### Calculated densities of states near the Fermi level for crystals of space group F-43m

Calculated values of densities of states near the Fermi level for 17 crystals of space group F-43m follow. Method: HSE06, program: the unnamed code. Geometry relaxation was done separately, with r2SCAN. The mean atomic mass is not a calculated result. It follows from the formula.

```json
[
  {"crystal": "TiIrWMo", "DOS within 0.2 eV of the Fermi level (states/eV per atom)": 0.536, "mean atomic mass (u)": 129.97},
  {"crystal": "TiTaIrMo", "DOS within 0.2 eV of the Fermi level (states/eV per atom)": 0.173, "mean atomic mass (u)": 129.25},
  {"crystal": "ScInPdPt", "DOS within 0.2 eV of the Fermi level (states/eV per atom)": 0.377, "mean atomic mass (u)": 115.32},
  {"crystal": "TiVIrMo", "DOS within 0.2 eV of the Fermi level (states/eV per atom)": 0.160, "mean atomic mass (u)": 96.74},
  {"crystal": "Cu4AuSn", "DOS within 0.2 eV of the Fermi level (states/eV per atom)": 0.306, "mean atomic mass (u)": 94.98},
  {"crystal": "InCu4Au", "DOS within 0.2 eV of the Fermi level (states/eV per atom)": 0.340, "mean atomic mass (u)": 94.33},
  {"crystal": "InCu4Sn", "DOS within 0.2 eV of the Fermi level (states/eV per atom)": 0.196, "mean atomic mass (u)": 81.29},
  {"crystal": "Cu4AgSn", "DOS within 0.2 eV of the Fermi level (states/eV per atom)": 0.339, "mean atomic mass (u)": 80.13},
  {"crystal": "InCu4Ag", "DOS within 0.2 eV of the Fermi level (states/eV per atom)": 0.324, "mean atomic mass (u)": 79.48},
  {"crystal": "ZrNi4Sn", "DOS within 0.2 eV of the Fermi level (states/eV per atom)": 0.746, "mean atomic mass (u)": 74.12},
  {"crystal": "ZrInNi4", "DOS within 0.2 eV of the Fermi level (states/eV per atom)": 0.561, "mean atomic mass (u)": 73.47},
  {"crystal": "ZrZnNi4", "DOS within 0.2 eV of the Fermi level (states/eV per atom)": 0.444, "mean atomic mass (u)": 65.23},
  {"crystal": "ZrNi4Cu", "DOS within 0.2 eV of the Fermi level (states/eV per atom)": 0.383, "mean atomic mass (u)": 64.92},
  {"crystal": "BaSrHfNbO6", "DOS within 0.2 eV of the Fermi level (states/eV per atom)": 0.203, "mean atomic mass (u)": 59.23},
  {"crystal": "BaSrZrNbO6", "DOS within 0.2 eV of the Fermi level (states/eV per atom)": 0.191, "mean atomic mass (u)": 50.51},
  {"crystal": "TiAlNiCu", "DOS within 0.2 eV of the Fermi level (states/eV per atom)": 0.316, "mean atomic mass (u)": 49.27},
  {"crystal": "BaSrTiNbO6", "DOS within 0.2 eV of the Fermi level (states/eV per atom)": 0.185, "mean atomic mass (u)": 46.17}
]
```

ZrNi4Sn has the highest density of states near the Fermi level in the table, 0.746 states/eV per atom, and TiVIrMo the lowest, 0.160 states/eV per atom. Mean atomic mass and density of states near the Fermi level look unrelated across these entries. The series BaSrTiNbO6 0.185 states/eV per atom, BaSrZrNbO6 0.191 states/eV per atom, BaSrHfNbO6 0.203 states/eV per atom shows the density of states near the Fermi level rising steadily down the group.